The table lists the density and volume per atom of 10 crystals that contain silicon, calculated with SevenNet-0 in SevenNet. Unlike the calculated columns, the mean atomic mass comes from the formula.

\begin{tabular}{lrrr}
\hline
crystal & mean atomic mass (u) & density (g/cm³) & volume per atom (Å³) \\
\hline
ZrTiSi2O8 (I-4m2) & 26.9 & 4.2 & 10.7 \\
Co3NiSi8 (C2/m) & 38.3 & 4.9 & 13.0 \\
Ni2PdRuSi4 (Pm) & 54.7 & 6.8 & 13.3 \\
Na2CuSi2O6 (P2\_1/c) & 23.8 & 2.9 & 13.5 \\
Ru2SiGe (P2\_1) & 75.7 & 8.9 & 14.1 \\
IrSi (Pnma) & 110.2 & 12.5 & 14.6 \\
Ta2NbSi6 (C222) & 69.3 & 7.8 & 14.7 \\
Co3Pt2Si3Ge2 (P3m1) & 79.6 & 8.7 & 15.3 \\
NaAlSi (P4/nmm) & 26.0 & 2.0 & 21.3 \\
Si5GeSn2 (Cm) & 56.3 & 3.9 & 23.9 \\
\hline
\end{tabular}

The mean atomic mass is usually higher where the density is higher. Compared with Si5GeSn2, Co3NiSi8 has a higher density (4.9 g/cm³ versus 3.9 g/cm³) and yet a lower mean atomic mass (38.3 u versus 56.3 u).

The lower density of Si5GeSn2 comes from the space its atoms occupy: 23.9 Å³ per atom, against 13.0 Å³ for Co3NiSi8. This outweighs their greater mass. The density is highest for IrSi, at 12.5 g/cm³, and lowest for NaAlSi, at 2.0 g/cm³.